## Calculated surface energy, ionisation energy, minimum direct gap and electron affinity for films with (001) faces

Below are 10 films with (001) faces with their surface energy, ionisation energy, minimum direct gap and electron affinity. Each value was calculated in the unnamed code with PBEsol.

| crystal | crystal structure | film | surface energy (J/m²) | ionisation energy (eV) | minimum direct gap (eV) | electron affinity (eV) |
|---|---|---|---|---|---|---|
| Li2SO4(001) | P2_1/c | 7.9 Å | 0.26 | 7.0 | 5.86 | 1.2 |
| ZrSiO4(001) | I4_1/a | 10.5 Å | 1.09 | 7.4 | 4.20 | 3.3 |
| SiO2(001) | P4_12_12 | 15.8 Å | 2.05 | 8.1 | 3.83 | 4.3 |
| TaGaO4(001) | P2/c | 9.9 Å | 1.47 | 7.0 | 2.88 | 4.1 |
| TiO2(001) | Pnma | 13.5 Å | 0.80 | 6.6 | 2.79 | 4.0 |
| KAgSiO3(001) | C2/c | 10.0 Å | -0.10 | 4.0 | 2.33 | 1.8 |
| GaBiO3(001) | Pcca | 9.9 Å | 1.26 | 4.6 | 1.82 | 2.7 |
| Th2CeO6(001) | Immm | 11.7 Å | 1.32 | 4.5 | 1.79 | 2.7 |
| GeN2(001) | Pa-3 | 9.4 Å | 1.82 | 5.0 | 1.69 | 3.9 |
| SnO2(001) | Pbcn | 10.5 Å | 1.56 | 7.3 | 0.64 | 6.7 |

Among these crystals, the surface energy of SiO2(001) is highest, at 2.05 J/m². The surface energy of KAgSiO3(001) is lowest, at -0.10 J/m². The table shows a trend. Where the surface energy is higher, the electron affinity is mostly larger. The trend does not hold for Th2CeO6(001) and TiO2(001). Surface energy: 1.32 J/m² for Th2CeO6(001), 0.80 J/m² for TiO2(001). Electron affinity: 2.7 eV for Th2CeO6(001), 4.0 eV for TiO2(001). So Th2CeO6(001) has the higher surface energy, but its electron affinity is smaller.